This page lists the mean nearest-neighbour distance, effective hole mass, effective electron mass and minimum direct gap of 13 crystals of space group P6_3mc. I calculated all values with r2SCAN in VASP.

| crystal | mean nearest-neighbour distance (Å) | hole mass (mₑ) | electron mass (mₑ) | minimum direct gap (eV) |
|---|---|---|---|---|
| MgHgSe2 | 2.606 | 0.2 | 0.1 | 0.6 |
| KSnAs | 2.921 | 0.4 | 0.1 | 0.7 |
| Zn3TeSe2 | 2.484 | 0.3 | 0.1 | 1.1 |
| AlGa2N3 | 1.918 | 0.6 | 0.2 | 3.0 |
| MgZn2O3 | 1.972 | 1.1 | 0.3 | 1.9 |
| CaAlAsO | 2.078 | 0.3 | 0.3 | 3.0 |
| CdPbSeS | 2.669 | 1.1 | 0.3 | 1.7 |
| MgO | 1.969 | 1.1 | 0.4 | 4.3 |
| ZrC | 2.222 | 1.1 | 0.4 | 1.0 |
| Al2BN3 | 1.719 | 0.8 | 0.5 | 5.1 |
| Ba3GaPO7 | 1.875 | 1.5 | 0.5 | 3.7 |
| VGaC2 | 1.908 | 0.5 | 0.7 | 0.9 |
| CuCSN | 1.469 | 0.8 | 0.8 | 2.7 |

The largest mean nearest-neighbour distance in the table belongs to KSnAs (2.921 Å), the smallest to CuCSN (1.469 Å). Where the effective electron mass is larger, the mean nearest-neighbour distance is usually smaller. One case against the trend: for ZrC the effective electron mass is 0.4 mₑ and the mean nearest-neighbour distance is 2.222 Å, for AlGa2N3 the effective electron mass is 0.2 mₑ and the mean nearest-neighbour distance is 1.918 Å. The larger effective electron mass here comes with the larger mean nearest-neighbour distance.